# Results for crystals that contain oxygen: effective hole mass, effective electron mass and band gap

For 11 crystals that contain oxygen I calculated the effective hole mass, effective electron mass and band gap with PBEsol, using Elk 10.4.9, and the following table sets out the results. The crystal structures had been relaxed beforehand with a different method, PBE. The mean atomic mass in the table is not a result of the calculations. It follows directly from the formula.

| crystal | structure | mean atomic mass (u) | hole mass (mₑ) | electron mass (mₑ) | band gap (eV) |
|---|---|---|---|---|---|
| RbKSn2O3 | R-3m | 58.6 | 0.2 | 0.313 | 1.1 |
| Y2SeO2 | P-3m1 | 57.8 | 0.6 | 0.632 | 2.0 |
| K2Sn2O3 | R-3m | 51.9 | 0.2 | 0.305 | 1.2 |
| Na2Sn2O3 | R-3m | 47.3 | 0.2 | 0.300 | 1.5 |
| BaSrZrTiO6 | F-43m | 46.0 | 1.2 | 0.605 | 2.3 |
| Y2O3 | P-3m1 | 45.2 | 0.9 | 0.778 | 4.1 |
| YNbO4 | Cmmm | 41.0 | 2.3 | 0.871 | 2.2 |
| YAlO3 | P3m1 | 32.8 | 1.4 | 0.385 | 2.5 |
| CaO | rock salt | 28.0 | 0.8 | 0.564 | 3.6 |
| TiSiO4 | Cmmm | 23.3 | 1.8 | 0.803 | 1.0 |
| MgO | rock salt | 20.2 | 0.8 | 0.335 | 4.4 |

Of the crystals in the table, YNbO4 has the largest effective electron mass (0.871 mₑ) and Na2Sn2O3 the smallest (0.300 mₑ). Broadly, I see effective hole mass and effective electron mass rising and falling together here, in the sense that a larger effective hole mass tends to come with a larger effective electron mass. I would point to YAlO3 and Y2SeO2 as a case that goes against this. Although YAlO3 has the larger effective hole mass (1.4 mₑ, compared with 0.6 mₑ), its effective electron mass (0.385 mₑ) is smaller than that of Y2SeO2 (0.632 mₑ).